# Table of Young's modulus and formation energy for crystals that contain nickel

The table lists the Young's modulus and formation energy of 11 crystals that contain nickel, calculated with PET-OMat-S in UPET.

| crystal | structure | Young's modulus (GPa) | formation energy (eV/atom) |
|---|---|---|---|
| CoNiB2 | Amm2 | 316.3 | -0.292 |
| TaVNi6 | Pmm2 | 231.3 | -0.291 |
| Ni9PdPt2 | Cmmm | 226.0 | -0.042 |
| Ti2CoNiSi2 | P2_1/m | 223.1 | -0.819 |
| TiNiSi | half-Heusler | 222.8 | -0.750 |
| NiPt3 | Cu3Au type | 201.5 | -0.071 |
| CoNiCu2 | P4mm | 183.2 | 0.044 |
| TaCo4Ni3Si4 | Pm | 161.5 | -0.419 |
| Ni3SiGe | Cmcm | 147.1 | -0.357 |
| Al4Ni3Cu2Pt | P3m1 | 121.7 | -0.447 |
| In4NiCu | I422 | 41.3 | -0.052 |

The highest formation energy belongs to CoNiCu2, the lowest to Ti2CoNiSi2. Across these entries, Young's modulus and formation energy vary without a clear connection. The formation energy of Ni9PdPt2 is -0.042 eV/atom, that of TiNiSi -0.750 eV/atom, although their Young's modulus is nearly the same (226.0 GPa against 222.8 GPa). The formation energy averages -0.586 eV/atom over the 4 crystals that contain silicon and -0.164 eV/atom over all others.

The calculations say nothing about whether all of these crystals can be made. Some have been described only on paper.